# Elastic constant C13 and longitudinal speed of sound across crystals of space group P6_3/mmc that contain aluminium

The table lists the elastic constant C13 and longitudinal speed of sound of 13 crystals of space group P6_3/mmc that contain aluminium, calculated with SevenNet-0 in SevenNet 0.13.0.

| crystal | C13 (GPa) | longitudinal speed of sound (km/s) |
|---|---|---|
| Ta3Al3C5 | 132.48 | 6.146 |
| Nb3Al3C5 | 121.56 | 7.848 |
| Ti3Al3C5 | 106.17 | 9.459 |
| Zn2Al2O5 | 105.25 | 7.199 |
| Zr2AlC | 99.00 | 5.890 |
| ScAlCd4O7 | 96.12 | 5.177 |
| Mg4ScAlO7 | 81.84 | 8.252 |
| Al | 63.62 | 6.335 |
| AlInS3 | 54.62 | 5.324 |
| Zn3Al | 53.37 | 3.562 |
| ZnAl3 | 52.80 | 4.725 |
| AlAuSe2 | 46.61 | 3.535 |
| AlAuS2 | 33.27 | 3.960 |

The longitudinal speed of sound ranges from 3.535 km/s for AlAuSe2 to 9.459 km/s for Ti3Al3C5. Crystals with a higher elastic constant C13 tend to have a higher longitudinal speed of sound as well. The tendency does not hold for Ta3Al3C5 and Mg4ScAlO7. Although Ta3Al3C5 has a higher elastic constant C13 (132.48 GPa, against 81.84 GPa for Mg4ScAlO7), its longitudinal speed of sound of 6.146 km/s is lower than the 8.252 km/s of Mg4ScAlO7. A mean longitudinal speed of sound of 7.336 km/s is found for the 4 entries that contain carbon, as against 5.341 km/s for the others.